### Computed formation energy and minimum direct gap for crystals that contain silicon

We calculated the formation energy and minimum direct gap of 14 crystals that contain silicon with PBE in GPAW 26.7.0 and list the results below. The mean atomic mass is not a calculated result but follows directly from the chemical formula.

| crystal | mean atomic mass (u) | formation energy (eV/atom) | minimum direct gap (eV) |
|---|---|---|---|
| Si2PbC3 (Imm2) | 50 | 0.38 | 0.80 |
| RuSi (zinc blende) | 65 | 0.30 | 0.42 |
| SiC (R-3m) | 20 | 0.08 | 1.84 |
| TiSiC2 (Pm) | 25 | −0.12 | 1.29 |
| ZnSiAsP (I2_12_12_1) | 50 | −0.26 | 1.27 |
| ScTaPd2Si2 (R3m) | 82 | −0.58 | 1.27 |
| SrSiGe2S5 (Cm) | 47 | −0.62 | 1.15 |
| SnSiO4 (P2_1/c) | 35 | −2.00 | 1.86 |
| Y2Si3N4O3 (P-42_1m) | 31 | −2.03 | 3.49 |
| Hf2SiPbO8 (I-4m2) | 60 | −2.46 | 2.04 |
| MgSiO3 (Ibam) | 20 | −2.72 | 4.78 |
| ZrSi3O8 (P3m1) | 25 | −2.78 | 4.54 |
| ZrSiO4 (C222_1) | 31 | −2.94 | 4.75 |
| Lu2Si2O7 (C2/m) | 47 | −3.13 | 4.66 |

The minimum direct gap broadly decreases as the formation energy increases across the table. The trend does not hold for SiC relative to SrSiGe2S5. The formation energy is higher for SiC (0.08 eV/atom) than for SrSiGe2S5 (−0.62 eV/atom), while the minimum direct gap is larger for SiC (1.84 eV) than for SrSiGe2S5 (1.15 eV). No crystal in the table exceeds Si2PbC3 in formation energy, at 0.38 eV/atom, and none falls below Lu2Si2O7, at −3.13 eV/atom. Of the crystals listed, 7 contain oxygen. Their formation energy averages −2.58 eV/atom, that of the others −0.12 eV/atom.